Basal-plane Drude plasma energy and elastic constant C13 calculated for crystals of space group P4/mmm

Using GPAW 26.7.0, the basal-plane Drude plasma energy and elastic constant C13 of the 6 crystals of space group P4/mmm collected in this table were computed with PBEsol.

| crystal | basal-plane Drude plasma energy (eV) | C13 (GPa) |
|---|---|---|
| Ti2CuRu | 4.2 | 145.82 |
| ZrVC2 | 4.1 | 106.11 |
| AlGaIr2 | 4.8 | 228.49 |
| Ta2IrW | 5.2 | 200.72 |
| Ta2RuW | 4.3 | 175.57 |
| Al2PtW | 6.1 | 179.13 |

With 228.49 GPa, AlGaIr2 shows the highest elastic constant C13 in the table, while the lowest elastic constant C13, 106.11 GPa, belongs to ZrVC2. There is a general tendency for the elastic constant C13 to be higher where the basal-plane Drude plasma energy is higher. This does not hold for Al2PtW compared with AlGaIr2. With a higher basal-plane Drude plasma energy, 6.1 eV versus 4.8 eV, Al2PtW nonetheless has a lower elastic constant C13, 179.13 GPa versus 228.49 GPa.